## Calculated maximum gap near the Fermi level and maximum atomic spin moment for point defects in crystals that contain magnesium

Below are calculated values of the maximum gap near the Fermi level and maximum atomic spin moment for 8 point defects in crystals that contain magnesium, obtained with RPBE in SIESTA. Each structure was first relaxed with PBEsol, and these calculations started from the result.

| crystal | crystal structure | defect | max. gap near the Fermi level (eV) | max. spin moment of an atom (μB) |
|---|---|---|---|---|
| MgTiO3 | R-3 | Cu-doped, cell of 40 atoms | 2.145 | 0.592 |
| MgZn5O6 | Cm | Zn vacancy (site 5 of 5), cell of 35 atoms | 1.699 | 0.295 |
| MgIn4CdO8 | F-43m | Mg-on-In antisite, cell of 28 atoms | 1.650 | 0.156 |
| Mg3Zn3SeS5 | P3m1 | Sb-doped, cell of 48 atoms | 0.974 | 0.550 |
| MgSiN2 | R3m | 7.14% C | 0.609 | 0.480 |
| MgZnO2 | P3m1 | Cu-doped, cell of 36 atoms | 1.331 | 0.579 |
| MgZnGeO4 | Imma | Mg vacancy, cell of 27 atoms | 2.282 | 0.394 |
| MgCdO2 | P-4m2 | Cu-doped, cell of 32 atoms | 0.446 | 0.577 |

We see no clear connection between the maximum gap near the Fermi level and the maximum atomic spin moment among these crystals. Of all the crystals listed, the Mg vacancy in MgZnGeO4 has the largest maximum gap near the Fermi level (2.282 eV) and Cu-doped MgCdO2 the smallest (0.446 eV).